Calculated distance to the site's neighbours and change in volume per atom for point defects in crystals that contain lead

Calculations with PBEsol in GPAW 26.7.0 were carried out for 11 point defects in crystals that contain lead, and the resulting distance to the site's neighbours and change in volume per atom are tabulated below.

| crystal | crystal structure | defect | mean distance to neighbours (Å) | change in volume (%) |
|---|---|---|---|---|
| ZrTiPb2O6 | P4mm | 16.7% N | 2.235 | 0.90 |
| SiGePbC | P3m1 | 25% Sb | 2.549 | 4.20 |
| Ti3Pb | P6_3/mmc | 25% Mg, +1.2% biaxial strain in the (0001) plane | 2.956 | -0.26 |
| CdPbSe2 | P6_3mc | Bi-doped, cell of 32 atoms | 2.775 | -0.46 |
| CdPbTeSe | R3m | Sb-doped, cell of 28 atoms | 3.025 | 0.74 |
| PbSe | I4/mmm | 25% Au, +1% biaxial strain in the (001) plane | 2.967 | -5.38 |
| Pb4SeS3 | Pmmm | I-doped, cell of 32 atoms | 3.183 | 1.82 |
| SnPb3Te4 | P4/mmm | Sb-doped, cell of 32 atoms | 3.127 | -0.66 |
| SnPbTeSe | R3m | 14.3% Sb | 3.064 | -0.33 |
| Pb4Se3S | P4/mmm | As-doped, cell of 32 atoms | 2.977 | -0.34 |
| Pb2SeS | P4/mmm | 25% I | 3.182 | 5.11 |

No clear relation between the change in volume per atom and the distance to the site's neighbours is seen in this table. A change in volume per atom of 5.11 % is calculated for Pb2SeS with 25% I, the largest value in the table. The smallest, -5.38 %, belongs to PbSe with 25% Au.